The table lists the effective electron mass, minimum direct gap and mean nearest-neighbour distance of 8 crystals of space group P4/nmm. All values were calculated with LDA in CP2K 2026.2.

```
crystal  electron mass (mₑ)  minimum direct gap (eV)  mean nearest-neighbour distance (Å)
BiClO                   0.4                    2.678                               2.5563
KMgP                    0.2                    1.748                               2.8486
MgCdO2                  0.2                    1.520                               2.1136
KMgAs                   0.1                    1.311                               2.9221
LaSF                    0.4                    1.153                               2.6548
NaMgAs                  0.1                    0.995                               2.7412
ZrSO                    0.4                    0.605                               2.3398
KMgBi                   0.1                    0.552                               3.1740
```

At one end of the mean nearest-neighbour distance column stands KMgBi with 3.1740 Å. At the other end stands MgCdO2 with 2.1136 Å. Where the mean nearest-neighbour distance is larger, the effective electron mass is mostly smaller. LaSF and MgCdO2 go against this. Although LaSF has the larger mean nearest-neighbour distance of the two (2.6548 Å and 2.1136 Å), its effective electron mass of 0.4 mₑ is larger than the 0.2 mₑ of MgCdO2.